We calculated the band gap and mean nearest-neighbour distance of 16 crystals that contain yttrium with PBE, using Quantum ESPRESSO. The results are given in the table.

```
crystal     structure  band gap (eV)  mean nearest-neighbour distance (Å)
Y2ZrHf2Ti3       Fmm2           0.00                               2.9970
YAg3Si2        P6/mmm           0.00                               2.7395
Y2Al2SiGe        C2/m           0.00                               2.7685
Y2ScGaN4       I4/mmm           0.00                               2.3196
YPt3B           Pm-3m           0.00                               2.3462
Y3Ni6Si2        Im-3m           0.00                               2.5243
LaYBe3As4       P-6m2           0.00                               2.3709
Y3GaN4          P-43m           0.44                               2.1396
Y4GaN5            R3m           0.91                               2.1856
YInN2        I4_1/amd           1.13                               2.3230
YSc2In2N5        C2/m           1.43                               2.2832
LiYSO            P3m1           2.23                               2.1860
YMgGaO4          I4mm           3.05                               1.9442
YScO3            P3m1           3.61                               2.1667
LaY3B4O12         R32           3.88                               1.5688
BaCaYPO6        F-43m           4.35                               2.0113
```

The band gap tends to fall as the mean nearest-neighbour distance rises. For YSc2In2N5 and Y3GaN4 the order is not as expected. YSc2In2N5 has a larger mean nearest-neighbour distance (2.2832 Å against 2.1396 Å) and a larger band gap (1.43 eV against 0.44 eV).

The 5 crystals that contain oxygen have a mean band gap of 3.42 eV. The others have a mean of 0.36 eV. The mean nearest-neighbour distance of Y3GaN4 (2.1396 Å) is close to that of YScO3 (2.1667 Å). The band gap, however, is 0.44 eV for Y3GaN4 and 3.61 eV for YScO3.